### Densities of states near the Fermi level in crystals of space group Cmmm

With PW91 in VASP 6.6.1, we calculate the densities of states near the Fermi level of 16 crystals of space group Cmmm and list them below. Before these calculations, we relax the crystal structures with PBEsol. Unlike the other columns, the mean atomic mass is not a calculated result but follows from the formula.

| crystal | mean atomic mass (u) | DOS within 0.2 eV of the Fermi level (states/eV per atom) |
|---|---|---|
| TaWSi4 | 80 | 0.234 |
| TaAsS4 | 64 | 0.234 |
| TaAsSe4 | 95 | 0.262 |
| Hf3MoN4 | 86 | 0.272 |
| ZrHf3N4 | 85 | 0.319 |
| Hf3TiN4 | 80 | 0.377 |
| Au3SnSb2 | 159 | 0.455 |
| NiCu3 | 62 | 0.507 |
| RhWS2O2 | 64 | 0.519 |
| RhMoS2O2 | 49 | 0.540 |
| TiSi | 38 | 0.569 |
| Hf2Mo2CN | 96 | 0.601 |
| Cu3Ir | 96 | 0.679 |
| BiSbSe4 | 108 | 0.734 |
| VBiSe4 | 96 | 0.739 |
| FeCoNi2 | 58 | 0.845 |

For TaAsSe4 and Hf2Mo2CN, the mean atomic mass is almost equal at 95 u and 96 u, whereas the density of states near the Fermi level comes to 0.262 states/eV per atom and 0.601 states/eV per atom. In this table, the mean atomic mass and the density of states near the Fermi level show no clear relation. Splitting the table, we find a mean density of states near the Fermi level of 0.243 states/eV per atom among the 3 crystals that contain tantalum and 0.550 states/eV per atom among the remaining ones.